For 8 crystals of space group Pm, the density and volume per atom are given in the following table. The values were obtained from calculations with r2SCAN in the unnamed code. It should be kept in mind that the mean atomic mass follows from the formula and is not a result of the calculations.

| crystal | density (g/cm³) | volume per atom (Å³) | mean atomic mass (u) |
|---|---|---|---|
| Ga4AsN3 | 5.959 | 13.79 | 49.48 |
| Ga3AlN4 | 5.449 | 11.13 | 36.52 |
| Ge2CN4 | 5.028 | 10.06 | 30.47 |
| Ge2SiN4 | 4.671 | 11.65 | 32.77 |
| Y3AlN4 | 4.633 | 15.67 | 43.72 |
| Ga4SbP3 | 4.613 | 22.21 | 61.70 |
| Ge3C3N8 | 4.593 | 9.45 | 26.14 |
| Al4SbN3 | 3.684 | 15.31 | 33.96 |

The volume per atom ranges from 9.45 Å³ for Ge3C3N8 to 22.21 Å³ for Ga4SbP3. It can be seen that volume per atom and mean atomic mass mostly rise together: the crystals with a larger volume per atom usually have a higher mean atomic mass. The trend does not hold everywhere. Compared with Ga3AlN4, Ge2SiN4 has a larger volume per atom (11.65 Å³ against 11.13 Å³), but its mean atomic mass is lower (32.77 u against 36.52 u).